# Calculated energy above the bulk, mean nearest-neighbour distance and minimum direct gap in sheets that contain selenium

The table lists energy above the bulk, mean nearest-neighbour distance and minimum direct gap for 16 sheets that contain selenium. All values were calculated with rev-vdW-DF2 in VASP 6.6.1.

| crystal | form | energy above the bulk (J/m²) | mean nearest-neighbour distance (Å) | minimum direct gap (eV) |
|---|---|---|---|---|
| GeSnSe4 | single layer | 0.317 | 2.62 | 0.337 |
| GeSnSe3S | single layer | 0.316 | 2.56 | 0.339 |
| BiSb3Se6 | 2 layers | 0.342 | 2.84 | 0.377 |
| Sb2TeSe2 | 2 layers | 0.392 | 2.93 | 0.409 |
| Hf2Se3S | 2 layers | 0.327 | 2.61 | 0.557 |
| Ge2BiSbSe5 | single layer | 0.325 | 2.83 | 0.775 |
| Ge5Sn3Se4S4 | single layer | 0.500 | 2.53 | 0.967 |
| Sn3Se5S | single layer | 0.298 | 2.68 | 1.125 |
| In2SeS | 2 layers | 0.245 | 2.58 | 1.171 |
| HfSn2SeS5 | single layer | 0.284 | 2.57 | 1.179 |
| Ga3InSe4 | 2 layers | 0.250 | 2.50 | 1.218 |
| AgBiP2Se6 | 2 layers | 0.302 | 2.35 | 1.332 |
| CdPSe3 | 2 layers | 0.291 | 2.34 | 1.387 |
| W2TeSe2S | single layer | 0.365 | 2.51 | 1.466 |
| W2Se3S | single layer | 0.353 | 2.48 | 1.635 |
| Pt2SnSe4S2 | single layer | 0.273 | 2.48 | 1.710 |

Where the mean nearest-neighbour distance is larger, the minimum direct gap is usually smaller. The tendency fails for Sn3Se5S and GeSnSe3S. The mean nearest-neighbour distance is 2.68 Å for Sn3Se5S and 2.56 Å for GeSnSe3S. The minimum direct gap is 1.125 eV for Sn3Se5S and 0.339 eV for GeSnSe3S, so that of Sn3Se5S is larger. The mean nearest-neighbour distance is largest for Sb2TeSe2 (2.93 Å). It is smallest for CdPSe3 (2.34 Å). The mean nearest-neighbour distance hardly separates GeSnSe3S (2.56 Å) from In2SeS (2.58 Å). The minimum direct gap does, at 0.339 eV against 1.171 eV.